The table below lists the maximum gap near the Fermi level and maximum atomic spin moment of 9 point defects in crystals that contain germanium, calculated with PBEsol in GPAW.

| crystal | crystal structure | defect | max. gap near the Fermi level (eV) | max. spin moment of an atom (μB) |
|---|---|---|---|---|
| In2SiGeO7 | Cm | 25% Mg | 2.76 | 0.1 |
| Ge2SnN4 | Imma | 6.25% C | 0.29 | 0.2 |
| GeSnSeS3 | P1 | Cl-doped, cell of 36 atoms | 0.74 | 0.2 |
| Si2GeN4 | Cc | N vacancy (site 3 of 4), cell of 27 atoms | 1.19 | 0.2 |
| SiGe2Sn3N8 | Pm | 12.5% C | 0.47 | 0.2 |
| Ge3N4 | I-43d | 3.12% C | 0.89 | 0.2 |
| Mg2GeSnN4 | Pc | 12.5% Cu | 0.94 | 0.5 |
| K2GeF6 | P-3m1 | F interstitial, cell of 28 atoms | 4.13 | 0.5 |
| GeO2 | rutile | 12.5% Fe | 0.44 | 1.6 |

Of all the crystals here, the F interstitial in K2GeF6 has the largest maximum gap near the Fermi level (4.13 eV), while Ge2SnN4 with 6.25% C has the smallest (0.29 eV). In this table, the maximum gap near the Fermi level and the maximum atomic spin moment are not related in any clear way. For the 4 crystals that contain tin, the average maximum gap near the Fermi level is 0.61 eV. For all the others it is 1.88 eV.